## Results for point defects in crystals that contain oxygen: maximum atomic spin moment and distance to the site's neighbours

For 12 point defects in crystals that contain oxygen, the maximum atomic spin moment and distance to the site's neighbours were calculated with PBE, using CP2K, and are summarised in the table.

\begin{tabular}{lrrrr}
\hline
crystal & crystal structure & defect & max. spin moment of an atom (μB) & mean distance to neighbours (Å) \\
\hline
ZnO & I4/mmm & 25\% Fe, −0.8\% biaxial strain in the (001) plane & 3.81 & 2.183 \\
HfTi3O8 & P2/m & 12.5\% N & 0.85 & 2.098 \\
AlAgO2 & R-3m & Mg-doped, cell of 28 atoms & 0.07 & 2.078 \\
TiSi2O6 & C222 & 25\% Sb & 0.41 & 2.031 \\
HfWO5 & Pmm2 & 10\% N & 1.03 & 2.027 \\
Hf2GeO6 & C222 & 4.17\% N & 0.92 & 2.022 \\
Au2O3 & Fdd2 & 16.7\% N & 0.93 & 1.971 \\
AlGaO3 & P2\_1 & 16.7\% N & 0.95 & 1.917 \\
GeO2 & P3\_221 & 5.56\% N & 0.96 & 1.860 \\
CsAlO2 & Fd-3m & N-doped, cell of 32 atoms & 0.88 & 1.858 \\
SnSiO4 & Cmmm & N-doped, cell of 24 atoms & 0.87 & 1.803 \\
HfSiO4 & F-43m & Al-doped, cell of 24 atoms & 0.16 & 1.755 \\
\hline
\end{tabular}

The largest distance to the site's neighbours in the table is found for ZnO with 25% Fe (2.183 Å), the smallest for Al-doped HfSiO4 (1.755 Å). No consistent tendency linking the distance to the site's neighbours to the maximum atomic spin moment is observed in the table.